### Density and lattice parameter a of crystals of space group I-42d that contain sulfur

This table gives calculated values of the density and lattice parameter a for 11 crystals of space group I-42d that contain sulfur. The calculations used LDA as implemented in CP2K.

| crystal | density (g/cm³) | a (Å) |
|---|---|---|
| CuBS2 | 4.26 | 4.90 |
| AlCuS2 | 3.65 | 5.21 |
| GaCuS2 | 4.59 | 5.24 |
| GeS2 | 3.49 | 5.33 |
| SnS2 | 4.04 | 5.39 |
| CuInS2 | 4.96 | 5.45 |
| Zn2SeS | 4.97 | 5.45 |
| AlAgS2 | 4.10 | 5.57 |
| AgGaS2 | 4.90 | 5.60 |
| InAgS2 | 5.11 | 5.75 |
| Mg2SeS | 2.75 | 5.78 |

Among these crystals, the lattice parameter a is largest for Mg2SeS and smallest for CuBS2, at 5.78 Å and 4.90 Å respectively. Knowing the lattice parameter a of a crystal in this table says little about its density. The lattice parameter a does not settle the density, as InAgS2 and Mg2SeS show. Their lattice parameter a is close (5.75 Å against 5.78 Å), while their density is 5.11 g/cm³ against 2.75 g/cm³.